## On the distance to the site's neighbours and density of states near the Fermi level of point defects in crystals that contain silicon

Listed below are the distance to the site's neighbours and density of states near the Fermi level of 10 point defects in crystals that contain silicon, each of them calculated at the rSCAN level with GPAW.

| crystal | crystal structure | defect | mean distance to neighbours (Å) | DOS within 0.4 eV of the Fermi level (states/eV per atom) |
|---|---|---|---|---|
| Co2PdPtSi2 | P-4m2 | 25% Cu | 2.3779 | 0.308 |
| PtSi | Pnma | 25% Zn | 2.6849 | 0.283 |
| BaSi2 | CdI2 type | 16.7% Ta | 2.7446 | 0.413 |
| TiWSi2 | P-6m2 | 25% Ga | 2.8359 | 0.539 |
| ZrHfTa2Si4 | Pmm2 | 25% Nb, +2% biaxial strain in the (001) plane | 2.8743 | 0.419 |
| NiSi2 | fluorite | 25% Zn | 2.4764 | 0.389 |
| Si3GeC2 | Cmc2_1 | As-doped, cell of 24 atoms | 2.3230 | 0.133 |
| RuSi | CsCl type | 12.5% Pd | 2.5699 | 0.351 |
| Si2GeSnC2 | I-4m2 | Bi-doped, cell of 30 atoms | 2.2792 | 0.122 |
| TiNiSi2 | Pmn2_1 | 25% Hf | 2.7847 | 0.347 |

As a rough tendency, rather than a strict rule, the density of states near the Fermi level is higher for those crystals whose distance to the site's neighbours is larger. The comparison between PtSi with 25% Zn and NiSi2 with 25% Zn does not fit this picture. The distance to the site's neighbours of PtSi with 25% Zn is 2.6849 Å, larger than the 2.4764 Å of NiSi2 with 25% Zn, but the density of states near the Fermi level of PtSi with 25% Zn is lower, at 0.283 states/eV per atom compared with 0.389 states/eV per atom.